Table of density of states near the Fermi level and surface energy for films that contain palladium

I ran PBE calculations in GPAW 26.7.0 for 10 films that contain palladium. The table gives their density of states near the Fermi level and surface energy.

| crystal | crystal structure | film | DOS within 0.2 eV of the Fermi level (states/eV per atom) | surface energy (J/m²) |
|---|---|---|---|---|
| PdTe(11-20) | NiAs type | 8.4 Å | 0.53 | 0.44 |
| PdSe2(110) | Pa-3 | 6.6 Å | 0.62 | 0.57 |
| AuPdSn2(11-20) | P-3m1 | 4.2 Å | 0.40 | 0.62 |
| Ca2CdPd(010) | Amm2 | 6.2 Å | 0.49 | 0.63 |
| Mg2ZnPd(110) | Heusler | 4.6 Å | 0.53 | 0.84 |
| CaPd2Ge2(100) | I4/mmm | 4.4 Å | 0.74 | 0.89 |
| TiAlPdAs(100) | Pmn2_1 | 3.6 Å | 0.74 | 1.13 |
| PdPt(101) | P4/mmm | 6.8 Å | 2.20 | 1.48 |
| CoPdAs(010) | Pnma | 7.4 Å | 0.73 | 1.56 |
| PdIr4(100) | C2/m | 11.9 Å | 1.19 | 2.46 |

The density of states near the Fermi level ranges from 0.40 states/eV per atom for AuPdSn2(11-20) to 2.20 states/eV per atom for PdPt(101). Crystals with a higher surface energy mostly have a higher density of states near the Fermi level as well. It is a tendency, not a strict rule. Compare AuPdSn2(11-20) with PdTe(11-20). AuPdSn2(11-20) has the higher surface energy of the two, 0.62 J/m² against 0.44 J/m². Its density of states near the Fermi level is still lower, 0.40 states/eV per atom against 0.53 states/eV per atom.